Listed here are 17 point defects in crystals that contain carbon and their distance to the site's neighbours and density of states near the Fermi level, each value calculated by VASP with r2SCAN.

| crystal | crystal structure | defect | mean distance to neighbours (Å) | DOS within 0.4 eV of the Fermi level (states/eV per atom) |
|---|---|---|---|---|
| Ge3C | P2/m | 25% P | 1.83 | 0.196 |
| WSi3C4 | P3m1 | 16.7% Al | 1.99 | 0.261 |
| TiNb3Mo2C3 | P3m1 | 16.7% N | 2.13 | 0.507 |
| TiNbAlC | P-3m1 | Ta-doped, cell of 32 atoms | 2.16 | 0.320 |
| Ti3CN2 | P-3m1 | 8.33% Hf | 2.20 | 0.357 |
| Hf2NbVC4 | Pmmm | 25% N | 2.22 | 0.462 |
| TaWCN | Pmm2 | 25% Nb | 2.24 | 0.092 |
| TaNbCN | Pmm2 | 12.5% O | 2.28 | 0.471 |
| Hf4CN3 | C2/m | 25% Zr | 2.31 | 0.261 |
| TaNbC2 | R-3m | O-doped, cell of 28 atoms | 2.37 | 0.336 |
| Si3C | P-4m2 | 16.7% Al | 2.38 | 0.236 |
| Si4C | I-4m2 | 2.5% Sb | 2.47 | 0.081 |
| Ge5C | I-4m2 | Ga-doped, cell of 30 atoms | 2.52 | 0.133 |
| Nb2CS2 | – | 12.5% P, sheet | 2.53 | 0.278 |
| Nb2AsC | P6_3/mmc | Bi-doped, cell of 32 atoms | 2.81 | 0.354 |
| Ti2GeC | P6_3/mmc | 12.5% Al | 2.93 | 0.384 |
| Ti5Al2C3 | R-3m | 16.7% Pb | 3.01 | 0.323 |

- The highest density of states near the Fermi level belongs to TiNb3Mo2C3 with 16.7% N (0.507 states/eV per atom), the lowest density of states near the Fermi level to Si4C with 2.5% Sb (0.081 states/eV per atom).
- In this set, distance to the site's neighbours does not follow density of states near the Fermi level in any clear way.
- The 7 crystals that contain niobium have a mean density of states near the Fermi level of 0.390 states/eV per atom, the rest 0.232 states/eV per atom.